Gallium-doped crystals and their distance to the site's neighbours, change in volume per atom and maximum gap near the Fermi level

The table lists the distance to the site's neighbours, change in volume per atom and maximum gap near the Fermi level of 10 gallium-doped crystals. All values were calculated with r2SCAN in the unnamed code.

```
crystal    crystal structure                                                                defect  mean distance to neighbours (Å)  change in volume (%)  max. gap near the Fermi level (eV)
Mg2SnSe3                Immm                                            Ga-doped, cell of 30 atoms                            2.853                 -2.12                                0.79
SnSiO4                  Cmmm                                            Ga-doped, cell of 24 atoms                            1.974                 -2.05                                3.42
MgSnAsP           I2_12_12_1                                            Ga-doped, cell of 32 atoms                            2.427                 -1.36                                1.44
ZnMoO4                  P2/c                                            Ga-doped, cell of 24 atoms                            2.012                 -1.34                                2.52
AlN                 wurtzite  Ga-doped, +2.4% biaxial strain in the (0001) plane, cell of 72 atoms                            1.967                  0.20                                4.25
MgAl2O4                 Cmcm                                            Ga-doped, cell of 70 atoms                            1.979                  0.53                                5.90
Si3Ge5Sn2                 C2                                            Ga-doped, cell of 30 atoms                            2.450                  0.56                                0.68
Y2Si2O7               P2_1/m                                            Ga-doped, cell of 44 atoms                            1.824                  1.03                                5.65
LaAlO3                  R-3c                                            Ga-doped, cell of 40 atoms                            1.956                  1.05                                4.50
Mg3Zn2O5                Immm                                            Ga-doped, cell of 50 atoms                            2.050                  1.14                                3.22
```

The largest value of the distance to the site's neighbours is 2.853 Å, for Ga-doped Mg2SnSe3. The smallest is 1.824 Å, for Ga-doped Y2Si2O7. Crystals with a larger distance to the site's neighbours mostly have a smaller maximum gap near the Fermi level. Compare Ga-doped MgAl2O4 and Ga-doped AlN. Ga-doped MgAl2O4 has a larger distance to the site's neighbours, 1.979 Å against 1.967 Å. Yet its maximum gap near the Fermi level is larger, 5.90 eV against 4.25 eV.